This entry covers 16 crystals that contain boron. Their density and volume per atom were calculated with PBE, using VASP. The mean atomic mass is given for reference. It follows from the formula alone.

```
crystal,mean atomic mass (u),density (g/cm³),volume per atom (Å³)
Sc3B2Sb (P-6m2),46.37,3.7,21.1
Al2BP3 (P6_3mc),26.28,2.5,17.8
LuW3B (P4mm),147.46,15.0,16.3
Si4B2F (spinel),21.85,2.5,14.3
InB3 (R-3),36.81,4.4,13.8
AlB3P4 (P-4m2),22.91,2.8,13.7
Ru4B (Pm-3m),83.02,10.6,13.1
Si3B2 (P-3m1),21.18,2.9,12.2
HfB3 (Im-3m),52.73,7.4,11.8
Li4BH (P-3m1),6.60,0.9,11.5
Li2B (I4/mcm),8.23,1.3,10.9
SiB5 (R-3m),13.69,2.3,9.8
SiB4 (Im-3m),14.27,2.5,9.4
PdB3 (R-3m),34.71,6.3,9.1
B5C2 (F-43m),11.15,2.1,8.7
BN (P4_2/mnm),12.41,3.3,6.2
```

The density is highest for LuW3B, with 15.0 g/cm³. It is lowest for Li4BH, with 0.9 g/cm³. The density and the mean atomic mass tend to rise together. Some crystals do not follow this. BN and Al2BP3 do not fit the tendency. The density is 3.3 g/cm³ for BN and 2.5 g/cm³ for Al2BP3. The mean atomic mass is 12.41 u for BN and 26.28 u for Al2BP3, so the mean atomic mass of BN is lower. Al2BP3 is the less dense of the two, even with heavier atoms. Its volume per atom is 17.8 Å³, while that of BN is 6.2 Å³. As density is mean atomic mass divided by volume per atom, the volume difference decides it.